This table contains the elastic constant C13, lattice parameter c and longitudinal speed of sound of 11 crystals with the hcp structure. All values were obtained from calculations with r2SCAN in VASP 6.6.1.

| crystal | C13 (GPa) | c (Å) | longitudinal speed of sound (km/s) |
|---|---|---|---|
| Ir | 255.0 | 4.436 | 5.125 |
| Os | 244.6 | 4.323 | 5.995 |
| Re | 239.5 | 4.464 | 5.501 |
| Rh | 194.9 | 4.352 | 5.892 |
| Fe | 165.1 | 3.848 | 7.888 |
| Au | 123.6 | 4.876 | 3.136 |
| Co | 122.1 | 4.016 | 5.943 |
| Ni | 118.6 | 4.077 | 5.951 |
| Cu | 99.7 | 4.133 | 5.075 |
| Hf | 67.5 | 5.030 | 3.861 |
| Sc | 28.7 | 5.189 | 5.556 |

Of the crystals in the table, Fe has the highest longitudinal speed of sound (7.888 km/s) and Au the lowest (3.136 km/s). Crystals with a larger lattice parameter c tend to have a lower longitudinal speed of sound, although the relation is not strict. Sc departs from this tendency: its lattice parameter c is larger than that of Cu (5.189 Å against 4.133 Å), yet its longitudinal speed of sound is higher (5.556 km/s against 5.075 km/s).